Listed are 8 films that contain magnesium together with their minimum direct gap, electron affinity and ionisation energy. The numbers come from calculations with TASK, run in VASP. The crystal structures were relaxed beforehand with HSE06, a different method from the one used for the values here.

| crystal | crystal structure | film | minimum direct gap (eV) | electron affinity (eV) | ionisation energy (eV) |
|---|---|---|---|---|---|
| MgNiO3(0001) | R-3 | 4.5 Å | 1.9 | 2.2 | 4.02 |
| MgZn2P2(11-20) | P-3m1 | 5.9 Å | 1.9 | 3.4 | 4.98 |
| Mg2CdSe3(010) | Cc | 19.0 Å | 3.7 | 2.8 | 6.52 |
| MgSnPbSe3(11-20) | P3m1 | 6.2 Å | 1.3 | 3.3 | 4.50 |
| MgS(11-20) | wurtzite | 10.1 Å | 5.8 | 1.0 | 6.81 |
| Sr2MgSb2(010) | Cmc2_1 | 8.8 Å | 1.9 | 1.0 | 2.96 |
| Mg3N2(10-10) | P6_3/mmc | 12.0 Å | 1.4 | 1.4 | 2.79 |
| MgGeO3(10-11) | R-3 | 4.1 Å | 5.1 | 0.5 | 5.31 |

Looking down the table, you will see that a higher ionisation energy mostly comes with a larger minimum direct gap, although not in every case. The trend does not hold for Sr2MgSb2(010) compared with MgSnPbSe3(11-20). Although Sr2MgSb2(010) has the larger minimum direct gap, 1.9 eV against 1.3 eV, its ionisation energy of 2.96 eV is lower than the 4.50 eV of MgSnPbSe3(11-20). At 5.8 eV, MgS(11-20) tops the table in minimum direct gap, while MgSnPbSe3(11-20) sits at the bottom with 1.3 eV.